Films that contain oxygen: electron affinity and band gap

This table covers 13 films that contain oxygen. For each one it gives the electron affinity and band gap. We calculated these with PBEsol, using the unnamed plane-wave code.

```
crystal           crystal structure                    film  electron affinity (eV)  band gap (eV)
BeO(110)                   P4_2/mnm                   4.9 Å                     2.2            5.1
HfO2(110)                         –  11 Å, O at the surface                     1.8            3.9
ZrHfO4(010)                    Pmmn                   3.6 Å                     2.5            3.7
La2MgHfO6(11-20)                R-3                   5.7 Å                     1.9            3.6
ZrO2(100)                         –   8 Å, O at the surface                     3.7            3.6
TiO2(010)                      Pnma                   7.5 Å                     4.4            3.3
ZrGe2O6(10-11)                    –  12 Å, O at the surface                     3.9            3.2
Si2N2O(010)                  Cmc2_1                   5.5 Å                     3.8            2.6
Ba2YNbO6(110)                 Fm-3m                   6.0 Å                     2.6            2.4
GdGaO3(11-20)                     –  7 Å, Ga at the surface                     4.9            1.6
GeO2(110)                    rutile                  15.7 Å                     6.4            1.4
ZnO(10-10)                 wurtzite                   8.4 Å                     4.8            1.0
InAgO2(11-20)                  R-3m                   9.8 Å                     4.7            0.4
```

In the table, the band gap ranges from 0.4 eV for InAgO2(11-20) to 5.1 eV for BeO(110). So BeO(110) has the largest band gap and InAgO2(11-20) the smallest band gap. In most cases, a larger band gap goes with a smaller electron affinity. There may be exceptions.

The trend does not hold for TiO2(010) and Ba2YNbO6(110). TiO2(010) has a band gap of 3.3 eV and Ba2YNbO6(110) one of 2.4 eV. Still, the electron affinity of TiO2(010) is larger: 4.4 eV against 2.6 eV. Taking only the 3 crystals that contain hafnium, the mean band gap is 3.7 eV. Taking all the others, it is 2.5 eV.